The table lists the outward shift of the neighbours, maximum shift of a host atom and gap between filled and empty levels of 12 point defects in crystals that contain silicon, calculated with PBE in Quantum ESPRESSO.

```
crystal,crystal structure,defect,mean outward shift of neighbours (Å),max. shift of a host atom (Å),gap between filled and empty levels (eV)
CrSi2,P6_422,"Si-on-Cr antisite, cell of 27 atoms",0.027,0.2,0.00
MnSiO4,Cmmm,"Mn vacancy, cell of 35 atoms",0.085,0.2,0.00
Mg4SiGe,P4/mmm,"Mg-on-Si antisite, cell of 24 atoms",0.082,0.1,0.00
Si2GeSn3,P3m1,"Sn vacancy (next to 3 Ge and 1 Sn), cell of 23 atoms",-0.223,0.4,0.00
SiPbC2,R3m,"Si-on-Pb antisite, −1% biaxial strain in the (0001) plane, cell of 28 atoms",-0.280,0.3,0.72
Si6Ge9Sn,P3m1,"Si vacancy (site 5 of 6), cell of 47 atoms",-0.288,0.6,0.00
Si2GeN4,P2_1/m,"Ge vacancy, cell of 27 atoms",0.095,0.1,0.00
SiC,wurtzite,"C-on-Si antisite, cell of 36 atoms",-0.208,0.2,2.25
SiGe,Pmma,"Ge vacancy, cell of 31 atoms",-0.289,0.4,0.00
Si3Sn,R3m,"Sn-on-Si antisite (next to 3 Si and 1 Sn), cell of 28 atoms",0.175,0.2,0.23
SiGeO4,C222_1,"O vacancy (site 2 of 2), cell of 23 atoms",-0.287,0.6,4.41
SiSn7,P-43m,"Si vacancy, cell of 31 atoms",-0.515,0.5,0.00
```

In general, where the maximum shift of a host atom is larger, the outward shift of the neighbours is smaller. One exception is the Sn-on-Si antisite in Si3Sn compared with the Mg-on-Si antisite in Mg4SiGe. Its maximum shift of a host atom is larger (0.2 Å against 0.1 Å), while its outward shift of the neighbours is larger (0.175 Å against 0.082 Å).